The maximum atomic spin moment, distance to the site's neighbours and maximum gap near the Fermi level of 8 point defects in crystals that contain oxygen were computed at the r2SCAN+D4 level with the unnamed code. The table below gives the results.

```
crystal	crystal structure	defect	max. spin moment of an atom (μB)	mean distance to neighbours (Å)	max. gap near the Fermi level (eV)
Na3ClO	Pm-3m	Te-doped, cell of 40 atoms	0.21	3.176	2.601
Li2O	antifluorite	Hg-doped, cell of 48 atoms	0.15	2.351	2.284
LaCuO2	R-3m	25% Cd	0.14	2.099	1.532
LiO	P6_3/mmc	Mg-doped, cell of 32 atoms	0.15	1.999	1.421
Mg2ZnO3	P-3m1	Cu-doped, cell of 54 atoms	0.67	2.129	2.454
LaAlO3	R-3c	Hg-doped, cell of 70 atoms	0.25	2.144	3.687
InAgO2	R-3m	Cd-doped, cell of 28 atoms	0.07	2.286	0.813
LiC2O2	C2/m	P-doped, cell of 50 atoms	0.14	1.517	1.160
```

Across the table, the maximum atomic spin moment ranged from 0.07 μB for Cd-doped InAgO2 to 0.67 μB for Cu-doped Mg2ZnO3. A larger maximum atomic spin moment tended to go with a larger maximum gap near the Fermi level. Mg-doped LiO and LaCuO2 with 25% Cd went against this tendency. Mg-doped LiO had the larger maximum atomic spin moment (0.15 μB against 0.14 μB), yet its maximum gap near the Fermi level (1.421 eV) was smaller than that of LaCuO2 with 25% Cd (1.532 eV).